In the following table, 20 crystals that contain aluminium are compared by their density and mean nearest-neighbour distance. These values come from calculations with EAM in LAMMPS. The column with the mean atomic mass follows from the formula alone and is not a calculated result.

```
crystal,structure,mean atomic mass (u),density (g/cm³),mean nearest-neighbour distance (Å)
Al2Cu3,C2/m,48.92,6.4,2.515
Al4CoNi3,Im-3m,42.87,6.2,2.465
AlNi,CsCl type,42.84,6.3,2.453
AlWMo2,Imm2,100.68,10.3,2.725
AlAg5,P-62m,94.39,9.2,2.869
AlCo3,Immm,50.95,7.0,2.469
Al5Cu3,Pm,40.69,4.5,2.711
Al4CoNi,P4/mmm,37.59,4.2,2.431
ZrAlCu,Imma,60.58,6.1,2.719
AlW3Mo4,P2,120.29,12.5,2.718
Ti3Al,Cu3Au type,42.65,4.1,2.892
Al2Cu,Immm,39.17,4.3,2.756
AlW7,P2/m,164.23,16.9,2.722
Al3Au,Cu3Au type,69.48,6.9,2.876
Al2Cu,C2/m,39.17,4.7,2.629
AlNi3,P-6m2,50.77,7.3,2.503
AlNi,P2_13,42.84,5.9,2.399
TiAl3,Cu3Au type,32.20,3.2,2.864
TiAl5,P-62m,30.46,3.0,2.840
Al3Ag2,P-3m1,59.34,5.1,2.701
```

The mean atomic mass and the density seem to follow each other: in most cases, a crystal with a higher mean atomic mass also has a higher density. Al3Ag2 departs from this tendency: its mean atomic mass is higher than that of AlNi (CsCl type) (59.34 u against 42.84 u), yet its density is lower (5.1 g/cm³ against 6.3 g/cm³). Al3Ag2 is less dense than AlNi (CsCl type) even though its atoms are heavier on average. This follows from the extra room its atoms take up, 19.3 Å³ per atom against 11.4 Å³, since density is mean atomic mass over volume per atom. A mean density of 13.2 g/cm³ is found for the 3 crystals that contain tungsten, while the other crystals have a mean of 5.6 g/cm³.